## Summary of Young's modulus and mean nearest-neighbour distance in crystals of space group P2_1 that contain sulfur

Using UPET with PET-OMAD-S, we computed Young's modulus and mean nearest-neighbour distance for 6 crystals of space group P2_1 that contain sulfur. The values follow.

```
crystal     Young's modulus (GPa)  mean nearest-neighbour distance (Å)
ZnH4SN2                        44                                 1.33
Cu3PS4                         61                                 2.15
Pd2TeSe2S                      55                                 2.37
GaInSeS                        49                                 2.47
Na3AsSe2S2                     26                                 2.49
HfSnS4                         84                                 2.50
```

The mean nearest-neighbour distance and the Young's modulus show no clear relation in this table.